This table holds calculated shear modulus, volume per atom and bulk modulus for 7 crystals of space group C2/m that contain nitrogen. I ran the calculations in UPET at the PET-OMat-S level.

| crystal | shear modulus (GPa) | volume per atom (Å³) | bulk modulus (GPa) |
|---|---|---|---|
| ZrHf2C2N | 171.3 | 12.420 | 238 |
| Zr2HfCN2 | 148.5 | 12.301 | 233 |
| Sc3AlInN5 | 124.9 | 11.230 | 198 |
| TiNb2N3 | 124.8 | 10.570 | 275 |
| Sc4In3N7 | 109.8 | 12.178 | 179 |
| YSc3In2N6 | 109.4 | 12.622 | 171 |
| Nb4VN5 | 106.2 | 10.658 | 268 |

In most pairs of crystals, the one with the larger volume per atom has the lower bulk modulus. The tendency does not hold for ZrHf2C2N and Sc3AlInN5. The volume per atom of ZrHf2C2N is larger (12.420 Å³ against 11.230 Å³), but its bulk modulus (238 GPa) is higher than that of Sc3AlInN5 (198 GPa).